**Calculated electron affinity, band gap and ionisation energy of films that contain sulfur**

The following data cover 15 films that contain sulfur. For each crystal they give the electron affinity, band gap and ionisation energy, calculated with PBE in SIESTA. The geometries used here come from an earlier relaxation with PBEsol.

| crystal | crystal structure | film | electron affinity (eV) | band gap (eV) | ionisation energy (eV) |
|---|---|---|---|---|---|
| ZnS(11-20) | P6_3mc | 7.6 Å | 3.11 | 3.118 | 6.23 |
| NaS(11-20) | P6_3/mmc | 6.7 Å | 2.59 | 1.307 | 3.89 |
| Sr2MgB2S6(100) | C2/m | 9.7 Å | 2.41 | 1.604 | 4.02 |
| ZrS2(001) | P2_1/c | 9.3 Å | 4.19 | 1.050 | 5.24 |
| Pb4Se3S(110) | P4/mmm | 9.1 Å | 3.57 | 0.755 | 4.33 |
| Na4SnS4(001) | P-42_1c | 6.9 Å | 3.43 | 2.220 | 5.65 |
| Cd5TeSe2S2(100) | I-4m2 | 4.3 Å | 3.51 | 1.855 | 5.36 |
| Zn3CdHgS5(11-20) | R3m | 7.8 Å | 3.86 | 2.132 | 5.99 |
| Zn3Hg2SeS4(11-20) | R3m | 4.0 Å | 3.38 | 2.500 | 5.88 |
| Be3HgSe2S2(11-20) | R3m | 7.3 Å | 3.58 | 1.954 | 5.53 |
| LuCuS2(11-20) | P3m1 | 5.7 Å | 3.24 | 1.249 | 4.49 |
| Zn2TeS(11-20) | R3m | 6.1 Å | 3.56 | 1.918 | 5.48 |
| ZrSnS4(110) | – | 8 Å, S at the surface | 5.09 | 0.892 | 5.98 |
| MgCd3Te2S2(11-20) | R3m | 4.3 Å | 3.23 | 2.535 | 5.77 |
| Cd5TeSeS3(11-20) | R3m | 6.4 Å | 3.66 | 1.826 | 5.48 |

Crystals with a higher ionisation energy tend to have a larger band gap. The trend does not hold for ZrSnS4(110) relative to Cd5TeSe2S2(100). The ionisation energy is higher for ZrSnS4(110) (5.98 eV) than for Cd5TeSe2S2(100) (5.36 eV). The band gap of ZrSnS4(110) (0.892 eV) is nonetheless smaller than that of Cd5TeSe2S2(100) (1.855 eV). The comparison of ZrS2(001) with Sr2MgB2S6(100) gives a further counterexample. Although ZrS2(001) has a higher ionisation energy than Sr2MgB2S6(100) (5.24 eV against 4.02 eV), its band gap is smaller (1.050 eV against 1.604 eV). The mean band gap is 2.417 eV over the 4 crystals that contain zinc. Over all other crystals it is 1.568 eV. With 5.99 eV and 5.98 eV, the ionisation energies of Zn3CdHgS5(11-20) and ZrSnS4(110) are close. Their band gaps of 2.132 eV and 0.892 eV are not.